For 17 crystals of space group I-42d that contain oxygen, the maximum zone-centre phonon frequency without LO shift and band gap were calculated with PBEsol, using VASP, and the results are collected in the table.

| crystal | max. phonon at Γ, no LO shift (cm⁻¹) | band gap (eV) |
|---|---|---|
| Al2CO | 803.91 | 1.76 |
| Mg2SnO4 | 679.53 | 2.05 |
| CO2 | 1089.09 | 7.55 |
| Mg2SiO4 | 934.60 | 4.59 |
| InCuO2 | 512.43 | 0.00 |
| Zn2SiO4 | 908.76 | 2.71 |
| MgZnO2 | 545.66 | 1.93 |
| GeO2 | 894.94 | 3.76 |
| AgBO2 | 943.18 | 1.21 |
| SiO2 | 1110.31 | 5.78 |
| SnO2 | 787.20 | 2.31 |
| CuBO2 | 915.76 | 0.78 |
| Mg2TiO4 | 767.27 | 4.28 |
| MgCdO2 | 545.51 | 1.15 |
| Cd2GeO4 | 717.41 | 1.04 |
| LiBO2 | 955.97 | 7.13 |
| NaBO2 | 960.40 | 6.12 |

In the band gap column, the top value is found for CO2 and the bottom value for InCuO2, 7.55 eV and 0.00 eV respectively. In most pairs of crystals, the one with the larger band gap also has the higher maximum zone-centre phonon frequency without LO shift. Mg2TiO4 and AgBO2 go against this tendency: Mg2TiO4 has the larger band gap (4.28 eV against 1.21 eV), yet its maximum zone-centre phonon frequency without LO shift is lower, 767.27 cm⁻¹ against 943.18 cm⁻¹. Another case of this kind involves Mg2SnO4 and CuBO2. Although Mg2SnO4 has the larger band gap of the two, 2.05 eV compared with 0.78 eV, its maximum zone-centre phonon frequency without LO shift of 679.53 cm⁻¹ is lower than the value of 915.76 cm⁻¹ found for CuBO2.